Crystals of four elements and their calculated density of states near the Fermi level and formation energy

Calculations with PBEsol in GPAW provide the density of states near the Fermi level and formation energy of the 9 crystals of four elements compiled below. Mean atomic masses were determined from the formulas and are not computed results.

```
crystal,mean atomic mass (u),DOS within 0.2 eV of the Fermi level (states/eV per atom),formation energy (eV/atom)
TaNbVC3 (Imm2),60.14,0.44,-0.5648
HfNb2CN2 (P-3m1),67.39,0.36,-1.2677
LaScTi2O6 (Cm),37.56,0.37,-3.1024
InFe2AgTe4 (I-42m),105.60,0.88,0.0431
Mg2ZnCuS4 (P4mm),38.22,0.36,-0.8769
CdPbH3F3 (Pmmm),47.45,0.17,-0.7328
TaWMoSi6 (Fmm2),69.92,0.27,-0.5044
La2ZrCoO6 (P4/mmm),52.40,0.18,-2.8398
Ba2CuWSe6 (I4/m),99.59,0.64,-0.8445
```

Across the table, formation energy and mean atomic mass tend to increase together: crystals with a higher formation energy mostly have a higher mean atomic mass. CdPbH3F3 and HfNb2CN2 run counter to this trend. The formation energy is -0.7328 eV/atom for CdPbH3F3 and -1.2677 eV/atom for HfNb2CN2, whereas the mean atomic mass is 47.45 u and 67.39 u, so that the mean atomic mass of CdPbH3F3 is lower despite its higher formation energy. The formation energy of InFe2AgTe4, 0.0431 eV/atom, is the highest formation energy in the set. At the other end lies LaScTi2O6, with -3.1024 eV/atom.